We report the band gaps of 10 crystals of space group Pm-3m that contain fluorine, calculated at the HSE06@PBE level with GPAW 26.7.0. All structures had been optimised with PBEsol before the present calculations. The mean atomic mass requires no calculation, as it is fixed by the chemical formula.

| crystal | mean atomic mass (u) | band gap (eV) |
|---|---|---|
| Rb4IF3 | 65.7 | 5.50 |
| Sr3CdF8 | 43.9 | 7.08 |
| K4Br3F | 51.9 | 5.91 |
| BaCd3F8 | 52.2 | 5.44 |
| Rb4ClF3 | 54.3 | 6.77 |
| HgPb3F8 | 81.2 | 4.54 |
| KNa3F4 | 23.0 | 7.79 |
| Rb4Cl3F | 58.4 | 6.47 |
| K3LiF4 | 25.0 | 7.89 |
| K3NaF4 | 27.0 | 7.99 |

The mean atomic mass and the band gap broadly move in opposite directions: where the former is higher, the latter is usually smaller. Rb4ClF3 and K4Br3F run counter to this tendency. The mean atomic mass of Rb4ClF3 (54.3 u) exceeds that of K4Br3F (51.9 u), whereas the band gap of Rb4ClF3 (6.77 eV) is larger than that of K4Br3F (5.91 eV). Another deviation concerns Rb4Cl3F and BaCd3F8. Although the mean atomic mass of Rb4Cl3F is higher (58.4 u versus 52.2 u), its band gap is larger (6.47 eV versus 5.44 eV). Averaged over the 4 crystals that contain potassium, the band gap is 7.39 eV. For the other crystals the mean is 5.97 eV.